Calculated values of entropy at 298 K and basal-plane thermal expansion coefficient at 300 K are given below for 14 crystals that contain nitrogen. All were obtained with PET-OMAD-S in UPET.

\begin{tabular}{lrr}
\hline
crystal & entropy at 298 K (J/(K·mol of atoms)) & basal-plane thermal expansion coefficient at 300 K (×10⁻⁶/K) \\
\hline
GaInN2 (R-3m) & 22.8 & 17.3 \\
Sc3AlN4 (I4/mmm) & 15.7 & 15.2 \\
ScGaInN3 (P3m1) & 20.7 & 11.9 \\
Y2ScGaN4 (R-3m) & 20.5 & 11.3 \\
ScAlInN3 (P3m1) & 17.4 & 11.1 \\
ZnGeN2 (R-3m) & 19.6 & 10.6 \\
ScAlIn2N4 (R-3m) & 19.1 & 10.1 \\
NbN (NiAs type) & 16.2 & 8.8 \\
CaMg2N2 (P-3m1) & 17.6 & 6.7 \\
B2PN (P-4m2) & 8.0 & 5.4 \\
VWN2 (P-6m2) & 16.0 & 4.6 \\
InAlN2 (P3m1) & 17.2 & 3.8 \\
AlBSbN (R3m) & 17.3 & 2.5 \\
In2PN (P3m1) & 28.3 & 0.4 \\
\hline
\end{tabular}

The basal-plane thermal expansion coefficient at 300 K and the entropy at 298 K do not appear to be related in any clear way here. The entropy at 298 K is highest for In2PN, with 28.3 J/(K·mol of atoms), and lowest for B2PN, with 8.0 J/(K·mol of atoms). The 6 crystals that contain indium have a mean entropy at 298 K of 20.9 J/(K·mol of atoms), the others one of 16.4 J/(K·mol of atoms).